Worked example: maximum atomic spin moment, band gap on the k-point mesh and formation energy of crystals that contain oxygen

Using PBE+U as implemented in VASP, the maximum atomic spin moment, band gap on the k-point mesh and formation energy were calculated for 16 crystals that contain oxygen. The results are shown below. Gaps under 0.1 eV are given as zero.

```
crystal,max. spin moment of an atom (μB),gap on the k-point mesh (eV),formation energy (eV/atom)
VAg7O6 (R3),0.0,0.3,-0.72
BaSrNiO3 (C2/c),1.7,2.8,-2.33
La2NiO4 (Cmce),1.7,2.9,-3.08
La2NiRuO6 (P2_1/c),1.8,0.0,-2.66
KNiAsO4 (R-3),1.8,3.1,-1.81
Li8Co2Cu3O10 (Cm),1.9,0.6,-1.66
Ba3CrHgO6 (C2/c),2.1,1.0,-2.39
Ba5V5O14 (P-3m1),2.4,0.8,-2.87
Ba2CrOsO6 (Fm-3m),2.8,0.5,-2.46
Cr2Al4O9 (Pbam),3.0,1.7,-2.88
NbMnBi3O9 (P2_1),3.1,0.8,-2.05
Mg3MnNi3O8 (R-3m),3.1,2.2,-2.13
TiFe2O4 (I4_1/amd),3.7,2.8,-2.39
Fe2P3O10 (P2_1/m),4.1,0.4,-2.40
MgGaFeO4 (Ccc2),4.3,2.3,-2.15
GdGeBO5 (P3_1),6.8,3.8,-2.95
```

Looking down the formation energy column, the largest value belongs to VAg7O6 (−0.72 eV/atom) and the smallest to La2NiO4 (−3.08 eV/atom). Comparing the formation energy and the maximum atomic spin moment column, we find no clear trend between them.

The calculations say nothing about whether each of these crystals can be made. Some of them exist only on paper so far.